The table below lists the effective hole mass and effective electron mass of 10 crystals of three elements, calculated with PBE in CP2K 2026.2. Before these calculations, each structure was relaxed with LDA.

<table>
<tr><th>crystal</th><th>structure</th><th>hole mass (mₑ)</th><th>electron mass (mₑ)</th></tr>
<tr><td>Al2AsP</td><td>R3m</td><td>0.318</td><td>0.32</td></tr>
<tr><td>Sc3In2N5</td><td>Immm</td><td>0.518</td><td>0.30</td></tr>
<tr><td>Sc2CdS4</td><td>Ama2</td><td>0.614</td><td>1.18</td></tr>
<tr><td>Al5GaN6</td><td>P31m</td><td>0.693</td><td>0.30</td></tr>
<tr><td>Li5Br2Cl3</td><td>R-3m</td><td>0.836</td><td>0.44</td></tr>
<tr><td>SnSiO4</td><td>I4_1md</td><td>1.426</td><td>0.28</td></tr>
<tr><td>LaScO3</td><td>P3m1</td><td>1.979</td><td>0.98</td></tr>
<tr><td>Si2N2O</td><td>Cmc2_1</td><td>2.388</td><td>0.48</td></tr>
<tr><td>AlIn3O6</td><td>R3</td><td>2.424</td><td>0.22</td></tr>
<tr><td>HfWO5</td><td>Pmn2_1</td><td>2.857</td><td>0.62</td></tr>
</table>

At 1.18 mₑ, the effective electron mass of Sc2CdS4 is the largest listed, whereas that of AlIn3O6, at 0.22 mₑ, is the smallest. Within this table there is no discernible connection between the effective electron mass and the effective hole mass. The 3 crystals that contain scandium have a mean effective electron mass of 0.82 mₑ, while the remaining ones average 0.38 mₑ.